The table lists mean nearest-neighbour distance and surface energy for 20 films that contain mercury. All values are calculated with PET-MAD-S 1.6 in UPET 0.3.1.

| crystal | crystal structure | film | mean nearest-neighbour distance (Å) | surface energy (J/m²) |
|---|---|---|---|---|
| Hg2AsI(11-20) | R3m | 4.5 Å | 2.5757 | 0.1 |
| HgZnTe2(11-20) | P3m1 | 6.7 Å | 2.6491 | 0.2 |
| HgCdSe2(100) | Pmn2_1 | 11.0 Å | 2.6192 | 0.3 |
| In2Hg(100) | I4/mmm | 8.6 Å | 3.2001 | 0.4 |
| Be2CdHgS4(11-20) | P3m1 | 3.7 Å | 2.1803 | 0.2 |
| Cd2HgTe2S(010) | Imm2 | 6.7 Å | 2.6664 | 0.3 |
| BeCdHgSe3(11-20) | P3m1 | 4.1 Å | 2.3724 | 0.2 |
| Hg3Te2S(11-20) | P3m1 | 4.5 Å | 2.6316 | 0.1 |
| ZnCdHgS3(11-20) | P3m1 | 4.1 Å | 2.3598 | 0.3 |
| Zn2CdHgS4(010) | Cm | 3.9 Å | 2.3068 | 0.3 |
| HgSe(110) | zinc blende | 8.9 Å | 2.5998 | 0.2 |
| Hg2TeSe(11-20) | P3m1 | 6.7 Å | 2.6745 | 0.2 |
| ZnHg4S5(11-20) | R3m | 4.2 Å | 2.4086 | 0.2 |
| HgSnPN(11-20) | P3m1 | 3.9 Å | 2.1030 | 0.5 |
| Mg2ZnHgTe4(11-20) | R3m | 11.4 Å | 2.7158 | 0.3 |
| Cd4HgTe5(100) | I-4 | 15.4 Å | 2.7569 | 0.5 |
| Zn2Cd2HgS5(11-20) | R3m | 4.0 Å | 2.3479 | 0.3 |
| CdHgS2(11-20) | P3m1 | 4.2 Å | 2.4554 | 0.3 |
| YHg(110) | CsCl type | 7.8 Å | 3.2029 | 1.1 |
| MgCd2HgSe4(010) | Cm | 8.6 Å | 2.5747 | 0.4 |

Mean nearest-neighbour distance ranges from 2.1030 Å for HgSnPN(11-20) to 3.2029 Å for YHg(110). In this table, surface energy does not follow mean nearest-neighbour distance in any clear way. The mean nearest-neighbour distance of In2Hg(100) (3.2001 Å) is close to that of YHg(110) (3.2029 Å), while their surface energy differs clearly, 0.4 J/m² against 1.1 J/m².